**Computed maximum atomic spin moment and gap between filled and empty levels for point defects in crystals that contain calcium**

For 20 point defects in crystals that contain calcium, the maximum atomic spin moment and gap between filled and empty levels given below were obtained from PBEsol calculations carried out in GPAW 26.7.0.

| crystal | crystal structure | defect | max. spin moment of an atom (μB) | gap between filled and empty levels (eV) |
|---|---|---|---|---|
| Ca2IN | R-3m | I vacancy, cell of 27 atoms | 0.012 | 0.40 |
| Ca2AsCl | P3m1 | As vacancy, cell of 35 atoms | 0.017 | 0.06 |
| Ca3AsCl3 | Pm-3m | Cl vacancy, cell of 27 atoms | 0.022 | 0.34 |
| Sr3CaHF7 | Amm2 | F vacancy (site 4 of 5), cell of 23 atoms | 0.030 | 0.60 |
| CaMgC2O6 | R-3 | Mg vacancy, cell of 39 atoms | 0.101 | 0.03 |
| Na3CaLuSe4 | P-43m | Na-on-Lu antisite, cell of 36 atoms | 0.133 | 0.00 |
| CaTiSiO5 | C2/c | Sc-doped, cell of 32 atoms | 0.214 | 0.00 |
| CaS | rock salt | 6.25% Bi | 0.227 | 0.00 |
| SrCa4S5 | R-3m | As-doped, cell of 30 atoms | 0.232 | 0.00 |
| BaCa2S3 | P-3m1 | As-doped, cell of 24 atoms | 0.249 | 0.00 |
| CaGe2O5 | Pbam | P-doped, cell of 32 atoms | 0.290 | 0.37 |
| Rb2CaZnF6 | P4/mmm | F vacancy (next to 1 Zn), cell of 29 atoms | 0.296 | 0.10 |
| CaPbF4 | R-3m | In-doped, −1% biaxial strain in the (0001) plane, cell of 24 atoms | 0.332 | 0.20 |
| CaSeO4 | I4_1/a | Se vacancy, cell of 23 atoms | 0.343 | 0.16 |
| CaTi4P6O24 | R-3 | Ti vacancy (site 1 of 2), cell of 34 atoms | 0.343 | 0.04 |
| CaH12Br2O6 | P321 | Br interstitial, cell of 43 atoms | 0.345 | 0.49 |
| CaF2 | fluorite | F interstitial, cell of 25 atoms | 0.347 | 0.00 |
| CaCl2 | Pnnm | Y-doped, cell of 24 atoms | 0.362 | 0.05 |
| SrCaF4 | R-3m | F interstitial, cell of 25 atoms | 0.416 | 0.34 |
| CaZrTa2O8 | C2 | Mo-doped, cell of 24 atoms | 0.741 | 0.13 |

Among these crystals, Mo-doped CaZrTa2O8 has the largest maximum atomic spin moment (0.741 μB) and the I vacancy in Ca2IN the smallest maximum atomic spin moment (0.012 μB). The maximum atomic spin moment shows no systematic dependence on the gap between filled and empty levels for these crystals.